## Elastic constant C33, c-axis Drude plasma energy and basal-plane product of resistivity and mean free path across crystals of space group P-6m2 that contain tin

The numbers below are calculated, not measured: elastic constant C33, c-axis Drude plasma energy and basal-plane product of resistivity and mean free path for 6 crystals of space group P-6m2 that contain tin, obtained with PBEsol in the unnamed plane-wave code. Unlike the other columns, the mean atomic mass is simply worked out from the formula.

| crystal | C33 (GPa) | mean atomic mass (u) | c-axis Drude plasma energy (eV) | basal-plane product of resistivity and mean free path (×10⁻¹⁶ Ω m²) |
|---|---|---|---|---|
| SrGeSn | 53.77 | 92.99 | 3.7 | 14.1 |
| AgSn3 | 102.24 | 116.00 | 6.4 | 8.7 |
| AgAu2Sn | 148.38 | 155.13 | 6.5 | 9.4 |
| InCu2Sn | 151.18 | 90.16 | 6.9 | 8.6 |
| AgPd2Sn | 181.87 | 109.86 | 4.9 | 11.3 |
| In2Ni3Sn | 237.79 | 87.40 | 7.1 | 21.0 |

As a rough rule, crystals with a higher elastic constant C33 here also tend to have a higher c-axis Drude plasma energy, though not in every case. AgPd2Sn and AgAu2Sn go against the trend. The elastic constant C33 is higher for AgPd2Sn (181.87 GPa versus 148.38 GPa), but the c-axis Drude plasma energy of AgPd2Sn (4.9 eV) is lower than that of AgAu2Sn (6.5 eV).